The table below lists the density of states near the Fermi level and maximum shift of a host atom of 13 arsenic interstitials in crystals that contain arsenic, all calculated with PBEsol in VASP.

\begin{tabular}{lrrrr}
\hline
crystal & crystal structure & defect & DOS within 0.4 eV of the Fermi level (states/eV per atom) & max. shift of a host atom (Å) \\
\hline
LaOs4As12 & Im-3 & As interstitial, cell of 35 atoms & 0.098 & 1.252 \\
In2AsN & P-4m2 & As interstitial, cell of 33 atoms & 0.112 & 0.890 \\
AlGaAsN & P3m1 & As interstitial, cell of 37 atoms & 0.130 & 1.420 \\
Ga2InSb2As & P3m1 & As interstitial, cell of 25 atoms & 0.180 & 1.478 \\
In3As2N & P3m1 & As interstitial, cell of 25 atoms & 0.224 & 1.208 \\
ScAlInAs3 & P3m1 & As interstitial, cell of 25 atoms & 0.249 & 0.735 \\
YCuAs2 & P4/nmm & As interstitial, cell of 33 atoms & 0.296 & 1.116 \\
TaSiAs & P4/nmm & As interstitial, cell of 25 atoms & 0.336 & 2.112 \\
InPd5As & P4/mmm & As interstitial, cell of 29 atoms & 0.361 & 0.106 \\
Nb2AsC & P6\_3/mmc & As interstitial, cell of 33 atoms & 0.387 & 0.428 \\
MoAs & P6\_3/mmc & As interstitial, cell of 33 atoms & 0.501 & 0.769 \\
CdCoAs & P4/nmm & As interstitial, cell of 25 atoms & 0.589 & 1.164 \\
Fe4SbAs & P4mm & As interstitial, cell of 25 atoms & 0.943 & 1.967 \\
\hline
\end{tabular}

For the maximum shift of a host atom, the extremes are the As interstitial in TaSiAs (2.112 Å) and the As interstitial in InPd5As (0.106 Å), the former being the largest and the latter the smallest. Knowing the density of states near the Fermi level of a crystal here tells us little about its maximum shift of a host atom.